Below are 8 sheets that contain selenium with their mean nearest-neighbour distance, interlayer binding energy and layer spacing. All values are calculated, with LDA in SIESTA 5.4.2.

| crystal | form | mean nearest-neighbour distance (Å) | binding energy of the two layers (J/m²) | layer spacing (Å) |
|---|---|---|---|---|
| MoSeS | parallel, S over a hollow | 2.4353 | 0.31 | 6.179 |
| Ga2TeSe | turned 180°, Te over a hollow | 2.4909 | 0.19 | 7.963 |
| PtSe2 | parallel, Se over Se | 2.5140 | 0.15 | 6.214 |
| MoSe2 | turned 180°, Se over Mo | 2.5268 | 0.28 | 6.421 |
| Cr2TeSe2 | turned 180°, Te over Se | 2.5392 | 0.19 | 9.713 |
| ZnSnSe2 | parallel, Se over Zn | 2.5598 | 0.27 | 7.665 |
| ScBiTeSe2 | parallel, Te over a deeper Se | 2.8142 | 0.31 | 9.604 |
| Bi2TeSe2 | parallel, Se over Bi | 2.9368 | 0.24 | 9.937 |

There is no clear tendency linking the interlayer binding energy with the layer spacing among these crystals.